Crystals that contain strontium: volume per atom and density

Here we look at 14 crystals that contain strontium. Their volume per atom and density were calculated with rigid-ion Morse, using LAMMPS, and are given in the table. The mean atomic mass in the table is not a calculated result, since it follows directly from the formula.

```
crystal               mean atomic mass (u)  volume per atom (Å³)  density (g/cm³)
BaSrZn2O4 (Amm2)                     52.46                  14.7             5.92
Sr2ZrSnO6 (P4/mbm)                   48.12                  13.8             5.81
BaSrO2 (Imma)                        64.24                  18.9             5.64
BaSrO2 (P-3m1)                       64.24                  18.9             5.63
SrAl2SnO6 (Imm2)                     35.63                  10.5             5.61
BaSrTi2O6 (Pmma)                     41.67                  12.4             5.56
SrZnO2 (Cmcm)                        46.25                  13.9             5.51
SrZrAl2O6 (Imm2)                     32.88                  10.5             5.19
SrTiO3 (P6_3/mmc)                    36.70                  12.6             4.85
Sr4CaO5 (I4/m)                       47.06                  16.3             4.79
SrCaZrTiO6 (P-42_1m)                 36.28                  12.7             4.74
SrCaZrTiO6 (Pmm2)                    36.28                  13.0             4.64
Sr2Li2Mg2O5 (P-3m1)                  28.88                  11.7             4.12
SrMg3O4 (Pm-3m)                      28.07                  12.0             3.89
```

The 4 crystals that contain barium have a mean volume per atom of 16.2 Å³, compared with 12.7 Å³ for the others. When we compare the mean atomic mass with the volume per atom, we see that a higher mean atomic mass usually comes with a larger volume per atom. This does not hold for SrAl2SnO6 and SrMg3O4, though: the mean atomic mass of SrAl2SnO6 is higher (35.63 u compared with 28.07 u), yet its volume per atom is smaller than that of SrMg3O4 (10.5 Å³ compared with 12.0 Å³).